# Volume per atom and density of crystals that contain niobium

The following table covers 13 crystals that contain niobium and gives their volume per atom and density as calculated with SevenNet-l3i5 in SevenNet 0.13.0.

| crystal | structure | volume per atom (Å³) | density (g/cm³) |
|---|---|---|---|
| Nb2Se5 | C2/m | 34.79 | 4.0 |
| TaNbV2O10 | P4 | 13.96 | 4.6 |
| YNbO4 | Cmmm | 13.79 | 4.9 |
| YNbO4 | I4_1/a | 12.86 | 5.3 |
| ZrHfTiNbO8 | P2 | 13.64 | 5.5 |
| Sr2NbInO6 | P4/mmm | 14.27 | 5.6 |
| Nb2MnCrP2 | Pmn2_1 | 13.46 | 7.3 |
| Nb2CN | Pmmm | 11.25 | 7.8 |
| NbPbO3 | cubic perovskite | 13.95 | 8.3 |
| HfTiNbN3 | I4mm | 10.89 | 9.2 |
| HfNbCN | P2_1/m | 11.71 | 10.5 |
| Ta2Nb2VN5 | C2/m | 10.52 | 10.6 |
| TaNbN2 | Ama2 | 11.03 | 11.4 |

The volume per atom and the density mostly move in opposite directions across the table. NbPbO3 and YNbO4 (I4_1/a) go the other way. NbPbO3 has the larger volume per atom, 13.95 Å³ against 12.86 Å³, and still its density is higher, 8.3 g/cm³ against 5.3 g/cm³.

The atoms of NbPbO3 take up more room than those of YNbO4 (I4_1/a), yet NbPbO3 has the higher density. Its mean atomic mass of 69.62 u against 40.97 u for YNbO4 (I4_1/a) explains this, because density is mean atomic mass over volume per atom. The 5 crystals that contain nitrogen have a mean density of 9.9 g/cm³, the others 5.7 g/cm³. TaNbV2O10 and NbPbO3 agree closely in volume per atom at 13.96 Å³ and 13.95 Å³, but their densities of 4.6 g/cm³ and 8.3 g/cm³ are clearly apart. The density ranges from 4.0 g/cm³ for Nb2Se5 up to 11.4 g/cm³ for TaNbN2.